What follows is a table of formation energy, maximum zone-centre phonon frequency without LO shift and minimum optical phonon frequency for 9 crystals that contain lanthanum, computed with VASP at the PBE level. The mean atomic mass in the table is not a result of the calculations but follows directly from the chemical formula.

| crystal | formation energy (eV/atom) | max. phonon at Γ, no LO shift (cm⁻¹) | min. optical phonon at Γ (cm⁻¹) | mean atomic mass (u) |
|---|---|---|---|---|
| Li2LaGa (Heusler) | −0.2756 | 317.6 | 88.12 | 55.63 |
| La3C2I (P-3m1) | −0.5305 | 439.5 | −163.70 | 94.61 |
| LaAlAu (P6_3/mmc) | −0.7123 | 253.8 | 60.22 | 120.95 |
| LaPtSb (P-6m2) | −1.1727 | 178.7 | −40.06 | 151.92 |
| CsLaNF (R3m) | −1.8195 | 400.1 | 39.58 | 76.21 |
| LaCuSO (P4/nmm) | −2.0663 | 449.7 | 61.13 | 62.63 |
| LaScB2O6 (R-3) | −3.0721 | 1195.2 | 92.68 | 30.15 |
| LaBO3 (P2_1/m) | −3.1085 | 1233.5 | 49.89 | 39.54 |
| CaLa2TiO6 (R-3) | −3.2859 | 654.5 | 47.38 | 46.18 |

The maximum zone-centre phonon frequencies without LO shift and formation energies in the table broadly move in opposite directions, so that a crystal with a higher maximum zone-centre phonon frequency without LO shift usually has a lower formation energy. Set against LaPtSb, Li2LaGa breaks the pattern: with 317.6 cm⁻¹ its maximum zone-centre phonon frequency without LO shift is higher than the 178.7 cm⁻¹ of LaPtSb, but with −0.2756 eV/atom its formation energy is higher than the −1.1727 eV/atom of LaPtSb. The formation energy is highest for Li2LaGa, with −0.2756 eV/atom, and lowest for CaLa2TiO6, with −3.2859 eV/atom. The 4 crystals that contain oxygen have a mean formation energy of −2.8832 eV/atom, compared with −0.9021 eV/atom for the rest. Wherever a phonon table contains a negative frequency, that value denotes an imaginary mode, and the structure in question is therefore not stable as given.